# Maximum gap near the Fermi level and substitution energy of point defects in crystals that contain nitrogen

The table below lists the maximum gap near the Fermi level and substitution energy of 13 point defects in crystals that contain nitrogen, all calculated with PBEsol in GPAW.

| crystal | crystal structure | defect | max. gap near the Fermi level (eV) | substitution energy (eV) |
|---|---|---|---|---|
| Ge3N4 | Fd-3m | Al-doped, cell of 28 atoms | 2.070 | -0.78 |
| Al3B5N8 | Cm | O-doped, cell of 32 atoms | 2.015 | -0.69 |
| NbZn2BiN4 | Pm | Sn-doped, −0.75% biaxial strain in the (010) plane, cell of 32 atoms | 0.683 | -0.61 |
| ZrNCl | – | Br-doped, sheet, cell of 24 atoms | 1.862 | 0.36 |
| Y2ScInN4 | C2/m | Sn-doped, cell of 32 atoms | 0.864 | 0.45 |
| CuCSN | R3m | Mn-doped, cell of 32 atoms | 0.822 | 1.11 |
| ZnN2O6 | Pa-3 | In-doped, cell of 36 atoms | 3.226 | 1.56 |
| Zr3Si3N8 | R3 | S-doped, cell of 28 atoms | 2.052 | 1.68 |
| Al5InN6 | P3m1 | C-doped, cell of 48 atoms | 0.936 | 3.50 |
| InAlN2 | P3m1 | C-doped, cell of 36 atoms | 1.024 | 3.89 |
| Al3InN4 | P3m1 | Zn-doped, cell of 32 atoms | 1.438 | 4.09 |
| BN | – | Sn-doped, sheet, cell of 32 atoms | 3.489 | 5.62 |
| Sc4AlN5 | I4/m | Cd-doped, cell of 30 atoms | 0.628 | 6.39 |

The largest maximum gap near the Fermi level in the table belongs to Sn-doped BN (3.489 eV), the smallest to Cd-doped Sc4AlN5 (0.628 eV). If the crystals are sorted by substitution energy, their maximum gap near the Fermi level shows no clear pattern. Each defect is neutral, and its energy is given for atoms exchanged with the pure elements.